The table below collects the maximum gap near the Fermi level and defect formation energy for 10 point defects in crystals that contain gallium, computed with PBEsol in ABINIT 10.8.3.

| crystal | crystal structure | defect | max. gap near the Fermi level (eV) | defect formation energy (eV) |
|---|---|---|---|---|
| GaAlSb2 | Pm | Li interstitial, cell of 25 atoms | 0.417 | -0.1 |
| GaInO3 | Cm | In vacancy (4-fold site), cell of 29 atoms | 1.089 | 8.0 |
| GaAlP2 | P-4m2 | Al-on-Ga antisite, cell of 32 atoms | 1.475 | -0.3 |
| GaBP2 | R3m | P-on-Ga antisite, cell of 28 atoms | 0.275 | 1.3 |
| Al2GaInO6 | R3 | Li interstitial, cell of 41 atoms | 2.945 | 0.8 |
| Ga4GeO8 | C2/m | H interstitial, cell of 27 atoms | 2.211 | 1.1 |
| NaGaO2 | R-3m | H interstitial, cell of 29 atoms | 3.002 | 2.6 |
| AlGa3O6 | Cm | O vacancy (site 6 of 6), cell of 29 atoms | 2.184 | 4.9 |
| GaInN2 | P-4m2 | Ga interstitial, cell of 33 atoms | 0.401 | 5.2 |
| Ga3AsP2 | Imm2 | Ga vacancy (next to 1 As and 3 P), cell of 29 atoms | 1.210 | 4.0 |

If we look down the defect formation energy column, the In vacancy in GaInO3 has the highest defect formation energy, 8.0 eV, while the Al-on-Ga antisite in GaAlP2 has the lowest defect formation energy, -0.3 eV. Sorting these crystals by maximum gap near the Fermi level tells us nothing clear about their defect formation energy. We take neutral defects, and the energies refer to atoms exchanged with the pure elements.